**Electron affinity, band gap and mean nearest-neighbour distance of films that contain germanium: Calculated Values**

The table lists the electron affinity, band gap and mean nearest-neighbour distance of 7 films that contain germanium, calculated with PBEsol in VASP.

```
crystal         crystal structure    film  electron affinity (eV)  band gap (eV)  mean nearest-neighbour distance (Å)
MgGeO3(001)                  C2/m   6.2 Å                   4.048          2.966                                1.884
ZrGeO4(010)                P2_1/c   4.7 Å                   4.647          2.881                                1.858
GeO2(101)                  rutile   9.7 Å                   5.677          1.691                                1.815
SiGeN2O(010)                   Cm   7.5 Å                   4.840          1.649                                1.690
Ge2SnN4(010)               P2_1/m   8.0 Å                   5.554          0.262                                1.838
ZnGeN2(11-20)                P3m1   7.9 Å                   5.031          0.177                                1.850
Mg4SiGe(11-20)               R-3m  11.2 Å                   3.807          0.158                                2.708
```

Sorting by the band gap leaves the mean nearest-neighbour distance without a clear pattern.